### Band gaps of crystals of space group P3m1 that contain phosphorus

Below are calculated band gaps for 11 crystals of space group P3m1 that contain phosphorus. Method: MS2, program: GPAW 26.7.0. Before these calculations, the structures had been relaxed with r2SCAN. Mean atomic mass is listed for reference. It follows from the formula.

```
crystal   mean atomic mass (u)  band gap (eV)
Al2AsP                      40          1.702
AlB2PN2                     18          1.236
GaB2PN2                     25          1.183
AlBP2                       25          0.919
Al2SbP                      52          0.848
AlB2SbP2                    39          0.779
Al2InBP4                    38          0.638
GaB2SbP2                    46          0.622
BSbP2                       49          0.000
Ga3PN2                      45          0.000
In3SbP2                     88          0.000
```

There is a rough inverse trend. A larger band gap usually comes with a lower mean atomic mass. Al2AsP and AlBP2 go against this. Al2AsP has the larger band gap of the two (1.702 eV against 0.919 eV), yet its mean atomic mass is higher: 40 u against 25 u. The 6 crystals that contain aluminium have a mean band gap of 1.020 eV, the others one of 0.361 eV.